Computed formation energies for crystals of space group R3

Calculations with PBEsol in SIESTA yield the formation energies of the 9 crystals of space group R3 in the table. The mean atomic mass comes from the formula, not from the calculations. Calculations of this kind do not show whether all of these crystals can be made, and some exist only on paper.

```
crystal      mean atomic mass (u)  formation energy (eV/atom)
GePb6C5                     114.7                       1.413
Pt3TeSe3S2                  112.7                      -0.349
SrSiAs                       63.5                      -0.542
Co8Si7Ge                     46.3                      -0.666
NaLiNb2Se6                   69.0                      -0.757
NaLiNb2S6                    40.8                      -1.023
AlGa3O6                      33.2                      -2.245
ScAl3Ga4O12                  29.8                      -2.592
NaLiNb2O6                    31.2                      -2.640
```

The formation energy of GePb6C5, 1.413 eV/atom, is the highest in the table, and that of NaLiNb2O6, -2.640 eV/atom, is the lowest. The mean atomic mass and the formation energy tend to increase together across the table. A counterexample is NaLiNb2Se6, whose mean atomic mass of 69.0 u is higher than the 63.5 u of SrSiAs, while its formation energy, -0.757 eV/atom, is lower than the -0.542 eV/atom found for SrSiAs. Although the mean atomic mass of GePb6C5 (114.7 u) is close to that of Pt3TeSe3S2 (112.7 u), their formation energy differs clearly: 1.413 eV/atom against -0.349 eV/atom.